Below you will find 12 crystals of space group R3 that contain oxygen. Their lattice parameter a and elastic constant C12 were computed with rigid-ion Morse in LAMMPS. The mean atomic mass column is not computed by the method. It is fixed by the formula of each crystal.

```
crystal          a (Å)  C12 (GPa)  mean atomic mass (u)
Mg2ZrTiO6       5.2497        126                  28.4
MgZnSiGeO6      4.8789        160                  28.6
Mg2SiSnO6       5.0736        140                  29.1
Mg4SiGeSn2O12   5.0995        136                  31.4
Ti2ZnNiO6       5.0722        132                  31.6
MgZn3Si2Sn2O12  5.0559        139                  35.3
ZrTiZn2O6       5.2190        124                  36.6
TiCoNiSnO6      5.1839        122                  38.0
BaTiFe2O6       5.3464        113                  39.3
Zn4SiGeSn2O12   5.0485        141                  39.6
Zn2GeSnO6       5.0739        133                  41.8
MnZnSn2O6       5.3123        111                  45.4
```

On the whole, a larger lattice parameter a goes with a lower elastic constant C12 in this table. Expect some exceptions. Compare Mg2ZrTiO6 with TiCoNiSnO6: Mg2ZrTiO6 has a larger lattice parameter a (5.2497 Å versus 5.1839 Å), and still its elastic constant C12 of 126 GPa is higher than the 122 GPa of TiCoNiSnO6. Crystals that contain silicon (5 of them) have a mean lattice parameter a of 5.0313 Å, whereas the other crystals average 5.2082 Å.